For 10 crystals that contain zinc, the mean nearest-neighbour distance and minimum direct gap were calculated with optB88-vdW. The calculations were done in CP2K 2026.2. The table shows the results. The calculations did not produce the mean atomic mass. It was worked out from the formula.

| crystal | structure | mean atomic mass (u) | mean nearest-neighbour distance (Å) | minimum direct gap (eV) |
|---|---|---|---|---|
| Mg5ZnO6 | P-6m2 | 23.57 | 2.0365 | 2.695 |
| ScZn2Se3F | P-6m2 | 61.66 | 2.5392 | 1.237 |
| Zn2SiGeP4 | I-4 | 44.42 | 2.3156 | 1.549 |
| InGaZnO4 | R3m | 44.85 | 2.0120 | 1.057 |
| Zn3PbTe4 | P3m1 | 114.22 | 2.7481 | 1.130 |
| ScZn2S3F | P-6m2 | 41.56 | 2.4327 | 1.685 |
| ZnTe | zinc blende | 96.49 | 2.6903 | 0.908 |
| ZnGeO2 | C2/m | 42.50 | 2.0482 | 1.320 |
| ZnPbS2 | P3m1 | 84.17 | 2.4986 | 1.604 |
| ZnSe | zinc blende | 72.18 | 2.4921 | 1.049 |

- The largest minimum direct gap in the table belongs to Mg5ZnO6 (2.695 eV). The smallest minimum direct gap belongs to ZnTe (0.908 eV).
- The minimum direct gap and the mean atomic mass seem to move in opposite directions. There may be exceptions to this.
- Comparing ZnPbS2 and InGaZnO4 shows an exception. The minimum direct gap is larger for ZnPbS2 (1.604 eV) than for InGaZnO4 (1.057 eV). The mean atomic mass, however, is higher for ZnPbS2 (84.17 u) than for InGaZnO4 (44.85 u).